**Maximum atomic spin moment, formation energy and band gap on the k-point mesh of crystals that contain nickel from calculation**

We calculated the maximum atomic spin moment, formation energy and band gap on the k-point mesh of 11 crystals that contain nickel with PBE+U as implemented in VASP, and the table that follows reports the values obtained. A gap below 0.1 eV counts as zero.

```
crystal,structure,max. spin moment of an atom (μB),formation energy (eV/atom),gap on the k-point mesh (eV)
Eu3Ni6Au2,Im-3m,6.76,-0.170,0.00
EuNi9Si4,I4/mcm,6.66,-0.518,0.00
GdAl2Ga2Ni,Cmcm,6.92,-0.564,0.00
FeNiAg2O4,C2/c,4.24,-0.885,0.00
Cr3CdNi8O16,P-4m2,2.24,-1.428,0.00
Cs2Ni2O3F2,C2/m,2.02,-1.675,1.53
Ba3NiRu2O9,P6_3/mmc,1.78,-2.242,0.54
CaNi2F8,I422,1.13,-2.451,1.73
NaNiSi3O8,P-1,2.15,-2.666,1.93
CaNiP2O7,P-1,1.83,-2.739,4.17
SrLiNiF6,P-31c,2.34,-3.015,2.56
```

The formation energy spans a range from -3.015 eV/atom for SrLiNiF6 up to -0.170 eV/atom for Eu3Ni6Au2. As a rule, though not without exceptions, the crystals with a higher formation energy are those with a smaller band gap on the k-point mesh.

One pair that departs from this trend is Cs2Ni2O3F2 and Ba3NiRu2O9. Although the formation energy of Cs2Ni2O3F2 is higher (-1.675 eV/atom compared with -2.242 eV/atom), its band gap on the k-point mesh of 1.53 eV is larger than the 0.54 eV found for Ba3NiRu2O9. The mean formation energy amounts to -2.380 eV/atom among the 3 crystals that contain fluorine and to -1.401 eV/atom among the remaining ones.